This entry collects refractive index at 193 nm and median optical transition energy of 13 crystals of three elements, each obtained with TASK in VASP. All crystal structures are those relaxed with HSE06 before the present runs.

```
crystal,structure,refractive index at 193 nm,median optical transition energy (eV)
Ca2GeO4,I4/mmm,2.142,11.54
YAlO3,cubic perovskite,2.695,10.66
Ba2SnO4,I4/mmm,2.241,10.64
PbTiO3,P4mm,2.500,7.74
SiC2N4,Pn-3m,1.921,7.64
Al2TeS2,I4_1md,2.934,7.60
CuBS2,I-42d,2.050,6.87
CaAg2S2,P-3m1,2.380,6.74
Ga2TeS2,I4_1md,2.210,6.73
CuBSe2,I-42d,2.648,6.02
BeGeP2,I-42d,2.322,5.62
MgGeP2,I-42d,2.154,5.52
MgSiAs2,I-42d,1.895,5.47
```

The median optical transition energies span 5.47 eV (MgSiAs2) to 11.54 eV (Ca2GeO4). The refractive index at 193 nm and the median optical transition energy show no clear relation in this table. The refractive index at 193 nm barely separates Ba2SnO4 (2.241) from Ga2TeS2 (2.210). The median optical transition energy does: 10.64 eV against 6.73 eV.